Here 10 crystals that contain oxygen are compared by their formation energy and volume per atom, each value calculated with PBE+U as implemented in VASP.

| crystal | structure | formation energy (eV/atom) | volume per atom (Å³) |
|---|---|---|---|
| MnHg2As2O9 | I4cm | −1.254 | 16.3 |
| Mn4TlNi3O12 | Im-3 | −1.472 | 10.2 |
| SrMn2CoO6 | C2/m | −2.026 | 11.1 |
| ScCr2Mo4O17 | P-3m1 | −2.083 | 14.0 |
| V3RuO9 | C2/c | −2.126 | 16.3 |
| Ca3MnRu2O9 | P1 | −2.340 | 12.0 |
| Mn3CuO2F6 | P2_1/c | −2.353 | 12.1 |
| SrCr3O6 | C2/m | −2.429 | 11.4 |
| Sc2Cr2Fe2O9 | Pbam | −2.442 | 11.9 |
| Nb2MnO7 | Cm | −2.607 | 13.6 |

For this set, knowing volume per atom tells us little about formation energy.